Using VASP at the r2SCAN+rVV10 level, we obtain the electron affinity, minimum direct gap and ionisation energy of 8 films with (110) faces, listed in the table. The structures come from a prior relaxation with r2SCAN.

\begin{tabular}{lrrrrr}
\hline
crystal & crystal structure & film & electron affinity (eV) & minimum direct gap (eV) & ionisation energy (eV) \\
\hline
AlN(110) & zinc blende & 6.2 Å & 2.98 & 3.20 & 5.948 \\
ZnS(110) & zinc blende & 3.8 Å & 3.03 & 3.30 & 6.330 \\
SiGe(110) & zinc blende & 5.9 Å, H-capped & 3.11 & 1.76 & 4.862 \\
BiVO4(110) & I4\_1/amd & 5.2 Å & 4.41 & 3.62 & 8.036 \\
BeSnAs2(110) & I-42d & 15.8 Å & 4.57 & 0.94 & 5.142 \\
HgSe(110) & zinc blende & 13.0 Å & 5.01 & 0.50 & 5.511 \\
BP(110) & zinc blende & 19.2 Å & 5.10 & 1.70 & 5.698 \\
HgS(110) & zinc blende & 16.7 Å & 5.26 & 0.49 & 5.753 \\
\hline
\end{tabular}

Crystals with a larger electron affinity mostly have a smaller minimum direct gap. BiVO4(110) departs from this tendency. Its electron affinity is larger than that of AlN(110) (4.41 eV against 2.98 eV), but its minimum direct gap is larger (3.62 eV against 3.20 eV).